Here the calculated band gaps are shown for 16 crystals of two elements. The values come from G0W0@PBE calculations carried out in ABINIT. Before these calculations, the structures had been relaxed with a different method, LDA. The mean atomic mass is taken from the formula of each crystal and does not come from the calculations.

<table>
<tr><th>crystal</th><th>structure</th><th>mean atomic mass (u)</th><th>band gap (eV)</th></tr>
<tr><td>RbF</td><td>rock salt</td><td>52.23</td><td>9.3</td></tr>
<tr><td>SiO2</td><td>Fd-3m</td><td>20.03</td><td>8.4</td></tr>
<tr><td>CO2</td><td>Fd-3m</td><td>14.67</td><td>6.5</td></tr>
<tr><td>HfO2</td><td>P4_2/nmc</td><td>70.16</td><td>6.4</td></tr>
<tr><td>TiO2</td><td>Fd-3m</td><td>26.62</td><td>5.6</td></tr>
<tr><td>ZrO2</td><td>P4_2/nmc</td><td>41.07</td><td>5.5</td></tr>
<tr><td>La2O3</td><td>P-3m1</td><td>65.16</td><td>5.3</td></tr>
<tr><td>SrO</td><td>rock salt</td><td>51.81</td><td>5.1</td></tr>
<tr><td>Na2S</td><td>antifluorite</td><td>26.01</td><td>4.5</td></tr>
<tr><td>SiS2</td><td>I-42d</td><td>30.74</td><td>4.1</td></tr>
<tr><td>TiO2</td><td>P4_2/nmc</td><td>26.62</td><td>3.8</td></tr>
<tr><td>SiC</td><td>zinc blende</td><td>20.05</td><td>2.2</td></tr>
<tr><td>SnO2</td><td>P4_2/nmc</td><td>50.24</td><td>2.1</td></tr>
<tr><td>ZnO</td><td>wurtzite</td><td>40.69</td><td>2.0</td></tr>
<tr><td>Si3Ge</td><td>P3m1</td><td>39.22</td><td>0.8</td></tr>
<tr><td>Cu2O</td><td>Pn-3m</td><td>47.70</td><td>0.8</td></tr>
</table>

In the series TiO2 (P4_2/nmc) 3.8 eV, ZrO2 5.5 eV, HfO2 6.4 eV, only one element changes, moving down a group of the periodic table, and the band gap rises at each step. The values in the table do not show any clear tendency linking the band gap with the mean atomic mass.